# Maximum atomic spin moment and maximum gap near the Fermi level for a set of point defects in crystals that contain hydrogen

The table below lists the calculated maximum atomic spin moment and maximum gap near the Fermi level of 7 point defects in crystals that contain hydrogen, obtained with LDA in CP2K. The crystal structures used here had previously been relaxed with PBEsol.

```
crystal      crystal structure                                      defect  max. spin moment of an atom (μB)  max. gap near the Fermi level (eV)
RbCdH2I3O                   Cc                   N-doped, cell of 32 atoms                             0.772                               1.174
RbH                  rock salt                 H vacancy, cell of 31 atoms                             0.168                               1.871
CrH12IN4Cl2               C2/m          I-on-Cl antisite, cell of 40 atoms                             3.144                               1.909
CsHClF                    Ima2                   S-doped, cell of 32 atoms                             0.850                               2.978
Na2H6SeSO10                 P1  Na vacancy (site 1 of 2), cell of 39 atoms                             0.215                               3.859
MgH4C4O4                    C2            H interstitial, cell of 27 atoms                             0.663                               3.901
PH4F                    P6_3mc                   S-doped, cell of 36 atoms                             0.852                               5.854
```

For this set, knowing maximum gap near the Fermi level tells us little about maximum atomic spin moment.